### Density of states near the Fermi level and Fermi velocity of crystals of two elements

We run LDA calculations in Elk 10.4.9 on 7 crystals of two elements and collect their density of states near the Fermi level and Fermi velocity in the table below. Before these calculations, we relax the crystal structures with a different method, PBE+D3(BJ). The formula alone fixes the mean atomic mass, so that column needs no calculation.

| crystal | mean atomic mass (u) | DOS within 0.2 eV of the Fermi level (states/eV per atom) | mean Fermi velocity (×10⁵ m/s) |
|---|---|---|---|
| InTe (rock salt) | 121 | 0.462 | 10.079 |
| NbAs2 (I4/mmm) | 81 | 0.469 | 8.147 |
| TaSe2 (CdI2 type) | 113 | 0.490 | 5.686 |
| NbS2 (CdI2 type) | 52 | 0.539 | 4.887 |
| InS (zinc blende) | 73 | 0.585 | 4.623 |
| PdPb2 (I4/mmm) | 174 | 0.605 | 7.885 |
| BiTe (rock salt) | 168 | 0.782 | 12.115 |

If we scan the Fermi velocity column, BiTe comes out on top and InS ends up at the bottom. When the Fermi velocity goes up, the mean atomic mass mostly goes up with it. Take InTe and PdPb2. The Fermi velocity of InTe is higher, 10.079 ×10⁵ m/s against 7.885 ×10⁵ m/s, but its mean atomic mass, 121 u, is lower than that of PdPb2, 174 u.